Calculations with r2SCAN in GPAW 26.7.0 provided the change in volume per atom and distance to the site's neighbours of 7 point defects in crystals that contain germanium, which are summarized in the table below.

```json
[
  {"crystal": "Ge3Sn", "crystal structure": "P-6m2", "defect": "12.5% Bi", "change in volume (%)": 1.29, "mean distance to neighbours (Å)": 2.78},
  {"crystal": "Ge", "crystal structure": "diamond", "defect": "Bi-doped, cell of 32 atoms", "change in volume (%)": 3.08, "mean distance to neighbours (Å)": 2.72},
  {"crystal": "SiGe7", "crystal structure": "P3m1", "defect": "Bi-doped, cell of 32 atoms", "change in volume (%)": 3.47, "mean distance to neighbours (Å)": 2.70},
  {"crystal": "CdGeAs2", "crystal structure": "Aem2", "defect": "25% Sb", "change in volume (%)": 3.22, "mean distance to neighbours (Å)": 2.67},
  {"crystal": "Si3Ge4Sn", "crystal structure": "Pmm2", "defect": "25% As", "change in volume (%)": 1.05, "mean distance to neighbours (Å)": 2.57},
  {"crystal": "SiGe", "crystal structure": "I-4m2", "defect": "16.7% As", "change in volume (%)": 0.28, "mean distance to neighbours (Å)": 2.47},
  {"crystal": "Si2Ge3", "crystal structure": "Cm", "defect": "12.5% B", "change in volume (%)": -4.24, "mean distance to neighbours (Å)": 2.12}
]
```

The largest distance to the site's neighbours in the table belongs to Ge3Sn with 12.5% Bi, at 2.78 Å, and the smallest to Si2Ge3 with 12.5% B, at 2.12 Å. When the crystals are compared pairwise, the one with the larger change in volume per atom mostly has the larger distance to the site's neighbours too.

Not every pair follows the rule. For Bi-doped SiGe7 the change in volume per atom is 3.47 % and for Ge3Sn with 12.5% Bi it is 1.29 %, yet the distance to the site's neighbours of Bi-doped SiGe7 (2.70 Å) is smaller than that of Ge3Sn with 12.5% Bi (2.78 Å). Among the entries, 4 contain silicon. Their mean distance to the site's neighbours is 2.46 Å, compared with 2.72 Å for the rest.